Calculated values of change in volume per atom and distance to the site's neighbours are given below for 15 point defects in crystals that contain tantalum. All were obtained with r2SCAN using the unnamed code.

| crystal | crystal structure | defect | change in volume (%) | mean distance to neighbours (Å) |
|---|---|---|---|---|
| Ta2NbN3 | R32 | V-doped, cell of 24 atoms | -1.50 | 2.2011 |
| TiTaC | Imma | V-doped, cell of 24 atoms | -1.32 | 2.0721 |
| Ta | bcc | Cr-doped, cell of 32 atoms | -1.10 | 2.7571 |
| YScTa2O8 | P2 | Zr-doped, cell of 48 atoms | -0.42 | 2.1531 |
| TaAl4Ir5 | P4/mmm | Ti-doped, cell of 40 atoms | -0.19 | 2.8475 |
| TaNbN2 | Imm2 | O-doped, cell of 32 atoms | 0.10 | 2.2484 |
| Ta4NbN5 | P-6m2 | 5% C | 0.28 | 2.2216 |
| TiTaSi4 | F222 | Ga-doped, cell of 36 atoms | 0.52 | 2.8452 |
| Ta3Au | Pm-3n | Hf-doped, cell of 32 atoms | 0.52 | 3.0556 |
| TaSi2 | P6_222 | 11.1% Hf | 1.04 | 2.7285 |
| TaCo2 | cubic Laves | Rh-doped, cell of 24 atoms | 1.47 | 2.4624 |
| CaTa4O11 | P6_322 | Hf-doped, cell of 32 atoms | 1.91 | 2.0713 |
| TaNb3N4 | Imm2 | 16.7% Bi | 5.66 | 2.4303 |
| TaNb6C7 | R-3m | 16.7% Bi | 6.48 | 2.5500 |
| Sr2TaAlO6 | Fm-3m | Se-doped, cell of 40 atoms | 6.85 | 2.3914 |

Of all entries, the change in volume per atom is largest for Se-doped Sr2TaAlO6 (6.85 %) and smallest for V-doped Ta2NbN3 (-1.50 %). No systematic connection is found between the change in volume per atom and the distance to the site's neighbours of the crystals listed.